Formation energy, density and mean nearest-neighbour distance in crystals of four elements

Calculations with PET-OMat-S in UPET gave the formation energy, density and mean nearest-neighbour distance of 9 crystals of four elements. The table shows the results.

| crystal | structure | formation energy (eV/atom) | density (g/cm³) | mean nearest-neighbour distance (Å) |
|---|---|---|---|---|
| Ca3MnReSe7 | I4mm | -0.83 | 4.93 | 2.6151 |
| GaCoCuAs | Pmn2_1 | -0.10 | 7.83 | 2.3606 |
| Zr2HfTiN4 | Pmm2 | -1.72 | 8.44 | 2.2326 |
| SrLaPd4Ge4 | Pmmn | -0.78 | 7.78 | 2.7054 |
| MgTiOs2C4 | P4mm | 0.45 | 8.69 | 1.7492 |
| MnCu2SnS4 | I-42m | -0.43 | 4.33 | 2.3456 |
| Sr4HgSnS6 | P-3m1 | -1.47 | 4.51 | 2.9610 |
| MnFe2Co3P3 | Amm2 | -0.57 | 7.30 | 2.2202 |
| FeCo2SnC | P4/mmm | -0.01 | 8.96 | 2.0744 |

- The lowest density belongs to MnCu2SnS4 (4.33 g/cm³). The highest belongs to FeCo2SnC (8.96 g/cm³).
- The density tends to fall as the mean nearest-neighbour distance rises. When the mean nearest-neighbour distance is larger, the density is mostly lower.
- An exception is SrLaPd4Ge4. Its mean nearest-neighbour distance of 2.7054 Å is larger than the 2.3456 Å of MnCu2SnS4. Its density of 7.78 g/cm³ is higher than the 4.33 g/cm³ of MnCu2SnS4.
- GaCoCuAs and MnFe2Co3P3 are another exception. GaCoCuAs has the larger mean nearest-neighbour distance, with 2.3606 Å against 2.2202 Å. Yet its density is higher than that of MnFe2Co3P3, with 7.83 g/cm³ against 7.30 g/cm³.
- We can split the table in two. The 3 crystals that contain manganese average 5.52 g/cm³ in density. The others average 7.70 g/cm³.